Here are electron affinity and band gap for 12 films with (11-20) faces. Every value was calculated with PBE+D3, using CP2K.

| crystal | crystal structure | film | electron affinity (eV) | band gap (eV) |
|---|---|---|---|---|
| Ge2SnPb(11-20) | P3m1 | 8.9 Å | 4.30 | 0.2 |
| Ga2AsN(11-20) | R3m | 7.3 Å | 4.40 | 0.5 |
| Si2GeSnC2(11-20) | P3m1 | 3.5 Å | 3.98 | 0.5 |
| InSb(11-20) | wurtzite | 9.4 Å | 3.71 | 1.0 |
| GaInSbP(11-20) | R3m | 8.5 Å | 3.90 | 1.0 |
| CdHgSeS(11-20) | R3m | 8.6 Å | 4.60 | 1.1 |
| SiGeSn2(11-20) | R3m | 6.4 Å, H-capped | 3.35 | 1.1 |
| HgCdTe2(11-20) | P3m1 | 9.2 Å | 3.98 | 1.2 |
| CdPbS2(11-20) | R-3m | 4.0 Å | 3.03 | 1.9 |
| Zn3SeS2(11-20) | P3m1 | 5.8 Å | 3.46 | 2.3 |
| LaLuO3(11-20) | P3m1 | 5.6 Å | 1.35 | 2.5 |
| BaGeF6(11-20) | R-3m | 3.7 Å | 3.01 | 5.7 |

There is a tendency for band gap and electron affinity to move in opposite directions: where the band gap is larger, the electron affinity is usually smaller. Compare CdHgSeS(11-20) with Si2GeSnC2(11-20): CdHgSeS(11-20) has the larger band gap, 1.1 eV against 0.5 eV, while its electron affinity of 4.60 eV is larger than the 3.98 eV of Si2GeSnC2(11-20). The same thing happens with HgCdTe2(11-20) and InSb(11-20). Although HgCdTe2(11-20) has a larger band gap (1.2 eV vs. 1.0 eV), its electron affinity is larger, with 3.98 eV for HgCdTe2(11-20) against 3.71 eV for InSb(11-20). Averaged over the 3 crystals that contain tin, the band gap is 0.6 eV, compared with 1.9 eV for the rest. Of all entries, BaGeF6(11-20) shows the largest band gap, 5.7 eV, and Ge2SnPb(11-20) the smallest, 0.2 eV.